### Calculated formation energy and mean nearest-neighbour distance for crystals of space group F-43m

Below are the formation energy and mean nearest-neighbour distance of 10 crystals of space group F-43m. None of these numbers are measured. They come from PBE calculations done in GPAW 26.7.0.

| crystal | formation energy (eV/atom) | mean nearest-neighbour distance (Å) |
|---|---|---|
| BaMgFeH6 | -0.242 | 1.830 |
| BaMgHfTiO6 | -2.826 | 2.160 |
| BaSrHfSnO6 | -2.750 | 2.249 |
| GaW4Se8 | -0.429 | 2.476 |
| Mg2SeS | -1.337 | 2.505 |
| NiCu2Sn | -0.042 | 2.628 |
| Ta4AlTe8 | -0.353 | 2.702 |
| CaLiAlAg | -0.165 | 2.975 |
| Li2InTl | -0.217 | 3.027 |
| In2AuBi | 0.028 | 3.230 |

At the top end of the mean nearest-neighbour distance column sits In2AuBi with 3.230 Å. At the bottom end sits BaMgFeH6 with 1.830 Å. If you compare mean nearest-neighbour distances and formation energies, the crystals with the larger mean nearest-neighbour distances mostly also have the higher formation energies. Mg2SeS goes against this. Its mean nearest-neighbour distance is larger than that of BaMgFeH6 (2.505 Å against 1.830 Å), yet its formation energy is lower (-1.337 eV/atom against -0.242 eV/atom).